Table of lattice parameters a for crystals with the rock-salt structure

This report covers 9 crystals with the rock-salt structure. Their lattice parameters a were obtained from SVWN5 calculations carried out with VASP. The mean atomic mass is not a calculated property here. It is taken straight from the composition given by the formula.

| crystal | a (Å) | mean atomic mass (u) |
|---|---|---|
| PbTe | 6.3794 | 167 |
| SnTe | 6.2331 | 123 |
| PbSe | 6.0402 | 143 |
| PbS | 5.8446 | 120 |
| EuS | 5.6229 | 92 |
| KF | 5.1655 | 29 |
| SrO | 5.0742 | 52 |
| FeO | 4.1059 | 36 |
| NiO | 4.0444 | 37 |

There is a tendency in the table: a higher mean atomic mass mostly comes with a larger lattice parameter a. Compare NiO with KF. Although NiO has a higher mean atomic mass (37 u versus 29 u), its lattice parameter a is smaller (4.0444 Å versus 5.1655 Å). Averaged over the 3 crystals that contain oxygen, the lattice parameter a is 4.4082 Å. For the remaining crystals the average is 5.8810 Å.